Crystals of two elements: calculated mean nearest-neighbour distance, maximum zone-centre phonon frequency without LO shift and density of states near the Fermi level

Listed below are 10 crystals of two elements with their mean nearest-neighbour distance, maximum zone-centre phonon frequency without LO shift and density of states near the Fermi level, all calculated with HSE12s in the unnamed code.

```
crystal,mean nearest-neighbour distance (Å),"max. phonon at Γ, no LO shift (cm⁻¹)",DOS within 0.2 eV of the Fermi level (states/eV per atom)
RuO2 (rutile),1.89,753.63,0.1
MoP2 (Cmc2_1),2.25,568.32,0.1
TiAl3 (Cu3Au type),2.80,357.37,0.5
Ti2Ni (I4/mcm),2.52,288.08,0.8
TiNi3 (Cu3Au type),2.51,276.56,0.3
CoMo (CsCl type),2.60,271.46,0.6
Zn2Si (antifluorite),2.57,230.24,0.2
Hf2Ni (I4/mcm),2.70,210.42,0.4
Pt7Sn (Fm-3m),2.80,190.57,0.9
Au7Sn (Fm-3m),2.95,137.34,0.3
```

RuO2 has the highest maximum zone-centre phonon frequency without LO shift in the table, at 753.63 cm⁻¹, and Au7Sn the lowest, at 137.34 cm⁻¹. In general, a higher maximum zone-centre phonon frequency without LO shift goes with a smaller mean nearest-neighbour distance in this table. For TiAl3 (maximum zone-centre phonon frequency without LO shift 357.37 cm⁻¹, mean nearest-neighbour distance 2.80 Å) and Zn2Si (maximum zone-centre phonon frequency without LO shift 230.24 cm⁻¹, mean nearest-neighbour distance 2.57 Å), the tendency fails: the higher maximum zone-centre phonon frequency without LO shift belongs to TiAl3, yet its mean nearest-neighbour distance is larger.